**Minimum optical phonon frequency and maximum zone-centre phonon frequency without LO shift of crystals of three elements from calculation**

The minimum optical phonon frequency and maximum zone-centre phonon frequency without LO shift in this table belong to 10 crystals of three elements and result from calculations with PBEsol in the unnamed code. Unlike the other columns, the mean atomic mass comes from the chemical formula, not from a calculation.

| crystal | structure | min. optical phonon at Γ (cm⁻¹) | mean atomic mass (u) | max. phonon at Γ, no LO shift (cm⁻¹) |
|---|---|---|---|---|
| Sc2PtIr | P4/mmm | 85 | 119.3 | 320.5 |
| Mo2Pb3O7 | I4/mmm | -48 | 77.1 | 621.9 |
| PdSiGe | P4/nmm | -166 | 69.0 | 408.7 |
| TaAl3Cu2 | P4mm | 62 | 64.8 | 304.4 |
| Zn2Sn3S5 | I4/mmm | -126 | 64.7 | 291.1 |
| RhIrO4 | Cmmm | 158 | 59.9 | 751.0 |
| ZnRh2O4 | spinel | 164 | 47.9 | 600.5 |
| NbInO4 | P2/c | 115 | 45.3 | 788.9 |
| VMoN2 | P-3m1 | 233 | 43.7 | 645.5 |
| Zr3N2O3 | Cmcm | 112 | 43.7 | 698.8 |

- Sort the table by minimum optical phonon frequency, and the mean atomic mass mostly decreases along it.
- The tendency breaks for Sc2PtIr and Zn2Sn3S5. With 85 cm⁻¹ against -126 cm⁻¹, the minimum optical phonon frequency of Sc2PtIr is higher, yet its mean atomic mass (119.3 u) is higher than that of Zn2Sn3S5 (64.7 u).
- Of all entries, VMoN2 shows the highest minimum optical phonon frequency (233 cm⁻¹) and PdSiGe the lowest (-166 cm⁻¹).

In this table, a negative frequency stands for an imaginary one. An imaginary frequency tells you that the structure is not stable in this form.